Bulk modulus and shear modulus, computed for crystals of two elements

This table covers 15 crystals of two elements. Their bulk modulus and shear modulus were calculated with PET-MAD-S 1.6+D3(BJ) using UPET.

\begin{tabular}{lrrr}
\hline
crystal & structure & bulk modulus (GPa) & shear modulus (GPa) \\
\hline
Ge3N4 & Fd-3m & 241.23 & 173 \\
ZnTe & R3m & 49.45 & 24 \\
Bi2Se3 & R-3m & 34.08 & 19 \\
ZnS & P6\_222 & 90.58 & 43 \\
Sb2Te3 & R-3m & 29.31 & 18 \\
CdTe & P6\_222 & 45.24 & 17 \\
HfSe2 & Pa-3 & 101.27 & 41 \\
BiBr3 & C2/m & 12.02 & 7 \\
ZnO & zinc blende & 149.98 & 38 \\
AuCl & P4\_2/ncm & 15.24 & 4 \\
WS2 & P6\_3/mmc & 70.75 & 46 \\
GaN & wurtzite & 192.63 & 110 \\
AuBr & P4\_2/ncm & 21.23 & 8 \\
SrSe & rock salt & 45.96 & 32 \\
ZnTe & zinc blende & 50.05 & 24 \\
\hline
\end{tabular}

Ge3N4 shows the highest bulk modulus in the table (241.23 GPa), while BiBr3 shows the lowest (12.02 GPa). A higher bulk modulus goes, on the whole, with a higher shear modulus. Compared with WS2, ZnO has a higher bulk modulus, 149.98 GPa against 70.75 GPa. Even so, its shear modulus of 38 GPa is lower than that of WS2, 46 GPa.